Listed here are 10 crystals of space group P-6 together with their elastic constant C33 and density. The values come from PET-OMat-S calculations run in UPET.

\begin{tabular}{lrr}
\hline
crystal & C33 (GPa) & density (g/cm³) \\
\hline
Hf6AlBSb & 184.48 & 11.633 \\
Hf6SiSnB & 191.24 & 11.872 \\
Ta3Co3SiGe2 & 274.57 & 11.801 \\
Ti6AlBSb & 187.52 & 5.065 \\
Ca2AlCd2As & 67.82 & 4.631 \\
Ba2MgTe3 & 21.80 & 3.598 \\
Ca2CuS3 & 48.75 & 2.410 \\
V3In3N8 & 216.05 & 4.765 \\
Si3Sn3P8 & 84.52 & 3.193 \\
Mn3Co3AsP2 & 264.01 & 7.454 \\
\hline
\end{tabular}

On the whole, the elastic constant C33 and the density rise together: a higher elastic constant C33 mostly goes with a higher density. One exception is V3In3N8. Its elastic constant C33 of 216.05 GPa is higher than the 184.48 GPa of Hf6AlBSb, but its density, 4.765 g/cm³, is lower than that of Hf6AlBSb, 11.633 g/cm³. A similar elastic constant C33 does not mean a similar density. For Hf6SiSnB and Ti6AlBSb, the elastic constant C33 is 191.24 GPa and 187.52 GPa, while the density is 11.872 g/cm³ and 5.065 g/cm³.